### Gap between filled and empty levels, maximum atomic spin moment and change in volume per atom of vanadium-doped crystals from calculation

We calculated the gap between filled and empty levels, maximum atomic spin moment and change in volume per atom of 12 vanadium-doped crystals with PBEsol in the unnamed plane-wave code. The results are collected in the table.

| crystal | crystal structure | defect | gap between filled and empty levels (eV) | max. spin moment of an atom (μB) | change in volume (%) |
|---|---|---|---|---|---|
| LaAlO3 | R-3c | V-doped, cell of 40 atoms | 1.199 | 1.57 | -0.51 |
| ZrTiO4 | C2/m | V-doped, cell of 36 atoms | 0.585 | 0.65 | -0.32 |
| GaP | zinc blende | V-doped, cell of 54 atoms | 0.476 | 1.58 | 0.04 |
| MgTi2O5 | Cmcm | V-doped, cell of 48 atoms | 0.476 | 0.68 | -0.31 |
| Ba2ZrO4 | I4/mmm | V-doped, cell of 35 atoms | 0.367 | 0.75 | -2.41 |
| SiO2 | P3_221 | V-doped, cell of 27 atoms | 0.125 | 0.75 | 3.65 |
| ZnS | P6_3mc | V-doped, cell of 32 atoms | 0.045 | 2.22 | 0.37 |
| PbTe | rock salt | V-doped, cell of 32 atoms | 0.015 | 2.60 | -1.86 |
| SiC | R3m | V-doped, cell of 70 atoms | 0.000 | 0.74 | 0.45 |
| GaCuSe2 | I-42d | V-doped, cell of 40 atoms | 0.000 | 2.54 | 1.29 |
| HfTiO4 | I-4m2 | V-doped, cell of 30 atoms | 0.000 | 0.68 | -0.60 |
| Na2MoO4 | spinel | V-doped, cell of 56 atoms | 0.000 | 0.20 | -0.45 |

V-doped PbTe shows the largest maximum atomic spin moment in the table, 2.60 μB, while V-doped Na2MoO4 shows the smallest, 0.20 μB. Within this set, knowing the change in volume per atom of a crystal says little about its maximum atomic spin moment. A mean maximum atomic spin moment of 0.75 μB is found for the 7 crystals that contain oxygen, against 1.94 μB for the remaining ones.